Log entry, crystals of space group Pmma that contain oxygen: lattice parameter b, lattice parameter c, formation energy and band gap on the k-point mesh

This table holds the lattice parameter b, lattice parameter c, formation energy and band gap on the k-point mesh for 6 crystals of space group Pmma that contain oxygen. None of it is measured: the numbers were computed with PBE+U, using VASP 6.6.1. Zero stands for any gap under 0.1 eV.

| crystal | b (Å) | c (Å) | formation energy (eV/atom) | gap on the k-point mesh (eV) |
|---|---|---|---|---|
| BaHoFe2O5 | 3.961 | 7.73 | −2.60 | 1.5 |
| BaDyFe2O5 | 3.965 | 7.74 | −2.60 | 1.5 |
| SrSmNi2O5 | 3.883 | 7.61 | −2.29 | 0.0 |
| V2AgO4 | 3.067 | 5.20 | −2.03 | 1.0 |
| MnPdO3 | 3.189 | 5.05 | −1.35 | 0.4 |
| BaNdFe2O5 | 3.956 | 7.75 | −2.58 | 1.2 |

There is a rough trend in the table: a larger band gap on the k-point mesh mostly comes with a lower formation energy. An exception to watch for is V2AgO4. Its band gap on the k-point mesh of 1.0 eV is above the 0.0 eV of SrSmNi2O5, and still its formation energy (−2.03 eV/atom) is higher than that of SrSmNi2O5 (−2.29 eV/atom). For the 3 entries that contain iron, the mean band gap on the k-point mesh comes to 1.4 eV. For all other entries it is 0.5 eV.